Listed here are 13 crystals that contain barium together with their Poisson's ratio, shear modulus, mean nearest-neighbour distance and density. The values were computed with MACE-MPA-0 in MACE.

```
crystal               Poisson's ratio  shear modulus (GPa)  mean nearest-neighbour distance (Å)  density (g/cm³)
BaH2 (Pnma)                     0.296                 16.9                                 2.66              4.2
BaSr3I4O2 (Cm)                  0.356                  7.9                                 2.82              4.6
Ba2NaLiPd2H6 (P-3m1)            0.384                 10.2                                 2.05              4.7
BaLiAgGeSe4 (I-4)               0.303                 14.8                                 2.59              5.0
Ba3FeN3 (P6_3/m)                0.280                 23.1                                 2.20              5.2
BaSrAlGa7 (Cm)                  0.260                 25.8                                 2.78              5.5
BaLiBi (P-6m2)                  0.269                 13.1                                 3.15              5.6
BaCuO2 (Pmma)                   0.333                 31.4                                 2.15              5.9
Ba2LaInCu2O7 (Pmm2)             0.286                 44.4                                 2.17              6.4
BaSrGe2O6 (Fm-3m)               0.221                111.4                                 2.12              6.4
BaSrHfSnO6 (P4mm)               0.246                 89.6                                 2.23              7.1
Ba2TiTaO6 (P4/mmm)              0.251                 86.6                                 2.19              7.2
Ba2HfNbO6 (R-3m)                0.277                 82.2                                 2.26              7.3
```

As a tendency, the crystals whose shear modulus is higher show a lower Poisson's ratio. Compared with BaLiBi, BaCuO2 has a higher shear modulus, 31.4 GPa against 13.1 GPa. Its Poisson's ratio, however, is higher: 0.333 against 0.269.

The calculations do not establish that every one of these crystals can be produced. Some of them exist only on paper.